Density, volume per atom and Young's modulus for a set of elemental crystals

I calculated density, volume per atom and Young's modulus for 8 elemental crystals with revTPSS, using VASP. The results are collected in the table below.

```
crystal,structure,density (g/cm³),volume per atom (Å³),Young's modulus (GPa)
Ni,fcc,9.408,10.4,297
Cu,fcc,9.424,11.2,178
Ir,fcc,22.680,14.1,618
Mo,bcc,10.240,15.6,348
Au,fcc,19.189,17.0,85
Si,diamond,2.320,20.1,153
La,fcc,6.672,34.6,41
Sn,diamond,5.622,35.1,52
```

Sorting by volume per atom shows a tendency: the crystals with a larger volume per atom mostly have a lower Young's modulus. This does not hold for Ir and Ni. Although Ir has the larger volume per atom (14.1 Å³ against 10.4 Å³), its Young's modulus of 618 GPa is higher than that of Ni, 297 GPa. I record a further deviation for Mo relative to Cu: the volume per atom of Mo (15.6 Å³) is larger than that of Cu (11.2 Å³), whereas the Young's modulus of Mo (348 GPa) is higher than that of Cu (178 GPa). The highest Young's modulus in the table belongs to Ir (618 GPa), the lowest to La (41 GPa).